### Band gap and effective electron mass for a set of crystals of space group C2/m

We calculated the band gap and effective electron mass of 9 crystals of space group C2/m with r2SCAN in VASP 6.6.1, and the table summarizes the results. We took the structures as relaxed with PBE+D3(BJ) and did not relax them again. Keep in mind that the mean atomic mass is taken from the formula and is not an outcome of the calculations.

```
crystal	band gap (eV)	mean atomic mass (u)	electron mass (mₑ)
MgZnH4O4	3.616	15.77	0.39
B2PN	0.603	16.65	0.25
P2TeO8	1.460	28.87	0.71
AlCl3	5.822	33.33	1.00
MgCdCl4	4.597	46.42	0.47
CaCdCl4	4.426	49.05	0.49
SbSeS	0.851	77.60	0.26
CaCdBr4	3.645	78.68	0.39
GaIn2Se3	1.145	89.38	0.20
```

Crystals with a larger band gap mostly have a larger effective electron mass as well, though this is a tendency and not a strict rule. Compare MgCdCl4 with P2TeO8. Although MgCdCl4 has the larger band gap (4.597 eV versus 1.460 eV), its effective electron mass of 0.47 mₑ is smaller than the 0.71 mₑ of P2TeO8. Looking at the effective electron mass column, the largest value is 1.00 mₑ for AlCl3 and the smallest is 0.20 mₑ for GaIn2Se3.